### Crystals of space group P6_3mc: linear thermal expansion coefficient at 300 K and elastic constant C33

We report here the linear thermal expansion coefficient at 300 K and elastic constant C33 of 9 crystals of space group P6_3mc, each calculated with PET-OMAD-S in UPET.

```
crystal  linear thermal expansion at 300 K (×10⁻⁶/K)  C33 (GPa)
NaSnP                                           25.5      41.83
KSnSb                                           25.0      32.85
KSnBi                                           20.9      28.83
NaSnN                                           15.7      95.93
KSnAs                                           14.3      37.51
ZnS                                              6.8     143.43
KSnP                                             6.2      49.33
CdS                                              2.8      93.60
SiC                                              2.3     524.12
```

A larger linear thermal expansion coefficient at 300 K mostly goes together with a lower elastic constant C33. For NaSnP and KSnBi, the trend does not hold: the linear thermal expansion coefficient at 300 K is 25.5 ×10⁻⁶/K for NaSnP and 20.9 ×10⁻⁶/K for KSnBi, whereas the elastic constant C33 is 41.83 GPa and 28.83 GPa, respectively, so the elastic constant C33 of NaSnP is higher.